## Films with (010) faces compared by mean nearest-neighbour distance, density of states near the Fermi level and surface energy

We calculate the mean nearest-neighbour distance, density of states near the Fermi level and surface energy of 9 films with (010) faces with PBE, using Quantum ESPRESSO, and collect the results in the table below.

<table>
<tr><th>crystal</th><th>crystal structure</th><th>film</th><th>mean nearest-neighbour distance (Å)</th><th>DOS within 0.2 eV of the Fermi level (states/eV per atom)</th><th>surface energy (J/m²)</th></tr>
<tr><td>MoP2(010)</td><td>Cmc2_1</td><td>22.5 Å</td><td>2.2800</td><td>0.226</td><td>1.3</td></tr>
<tr><td>CoAuSi2(010)</td><td>Pmn2_1</td><td>16.4 Å</td><td>2.3495</td><td>0.374</td><td>1.1</td></tr>
<tr><td>HfTa2V2C5(010)</td><td>Imm2</td><td>6.6 Å</td><td>2.1230</td><td>0.414</td><td>1.4</td></tr>
<tr><td>GeSn(010)</td><td>Fmmm</td><td>10.9 Å</td><td>2.7473</td><td>0.510</td><td>0.4</td></tr>
<tr><td>CaZnCd(010)</td><td>Ima2</td><td>16.0 Å</td><td>2.8479</td><td>0.599</td><td>0.8</td></tr>
<tr><td>HfSi(010)</td><td>Pnma</td><td>3.8 Å</td><td>2.5849</td><td>0.616</td><td>1.9</td></tr>
<tr><td>TiNbB2(010)</td><td>Amm2</td><td>9.9 Å</td><td>2.0617</td><td>0.648</td><td>3.5</td></tr>
<tr><td>FeCo(010)</td><td>P2_1/m</td><td>16.0 Å</td><td>2.4133</td><td>0.896</td><td>2.3</td></tr>
<tr><td>NbW2(010)</td><td>Cmmm</td><td>4.5 Å</td><td>2.6342</td><td>1.109</td><td>2.8</td></tr>
</table>

The density of states near the Fermi level mostly increases along with the surface energy: a higher surface energy usually comes with a higher density of states near the Fermi level. The tendency does not hold for MoP2(010) and GeSn(010). With a surface energy of 1.3 J/m², MoP2(010) exceeds GeSn(010) (0.4 J/m²) in this respect, but its density of states near the Fermi level of 0.226 states/eV per atom is lower than that of GeSn(010), which is 0.510 states/eV per atom. Of all crystals listed, NbW2(010) shows the highest density of states near the Fermi level, at 1.109 states/eV per atom, while MoP2(010) shows the lowest, at 0.226 states/eV per atom.